The table below collects the Poisson's ratio and volume per atom of 14 crystals that contain platinum, all of which were calculated at the r2SCAN level with the unnamed plane-wave code.

```
crystal	structure	Poisson's ratio	volume per atom (Å³)
TiPt3	Cu3Au type	0.300	15.07
PtPb	NiAs type	0.357	22.30
Al4NiPtIrRu	Pmmm	0.298	13.13
AgPt	P4/mmm	0.381	16.19
NiCu2Pt	I4/mmm	0.371	12.24
Ta4NiPt	I422	0.308	16.54
ZnPt	P4/mmm	0.338	14.15
HfPtSi	half-Heusler	0.316	18.66
MnFePt6	Fm-3m	0.335	14.82
AuPt	P4/mmm	0.425	16.32
PdPt3	Cu3Au type	0.389	15.15
PtIrWMo	Pmm2	0.262	14.97
Cr2Pd3Pt5	Pm	0.361	14.93
GaAgPtRu	F-43m	0.389	14.90
```

Of the crystals in the table, AuPt has the highest Poisson's ratio, at 0.425, while PtIrWMo has the lowest, at 0.262. Within this table, the volume per atom and the Poisson's ratio show no clear relation to each other. A similar volume per atom does not guarantee a similar Poisson's ratio: Ta4NiPt and AuPt, with 16.54 Å³ and 16.32 Å³, have Poisson's ratios of 0.308 and 0.425.